### Point defects in crystals that contain chromium: gap between filled and empty levels and defect formation energy

Using GPAW with r2SCAN, the gap between filled and empty levels and defect formation energy were calculated for 8 point defects in crystals that contain chromium. The table shows the results.

```
crystal     crystal structure                                      defect  gap between filled and empty levels (eV)  defect formation energy (eV)
Cr4AlCuSe8              F-43m            C interstitial, cell of 29 atoms                                     0.410                           4.4
Cr2CdSe4               spinel                Cr vacancy, cell of 27 atoms                                     0.000                           4.5
CrCuS2                    R3m         Cu-on-Cr antisite, cell of 28 atoms                                     0.000                           2.4
ZnCr2Se4               spinel                Cr vacancy, cell of 27 atoms                                     0.000                           4.3
CrGeTe3                     –         Te vacancy, sheet, cell of 29 atoms                                     0.144                           1.8
Cr4Se3S3                   R3  Cr vacancy (site 3 of 4), cell of 29 atoms                                     0.000                           4.3
CaCrF4                 I4/mcm                 F vacancy, cell of 23 atoms                                     1.310                           6.1
CsRbKCrF6               F-43m         Cs-on-Rb antisite, cell of 40 atoms                                     3.671                          -0.2
```

Averaged over the 4 crystals that contain selenium, the gap between filled and empty levels is 0.102 eV, compared with 1.281 eV for the rest. Comparing the gap between filled and empty levels with the defect formation energy does not reveal any clear pattern here.

For the defect energies, atoms are taken from or given to the pure elements, and the defects carry no charge.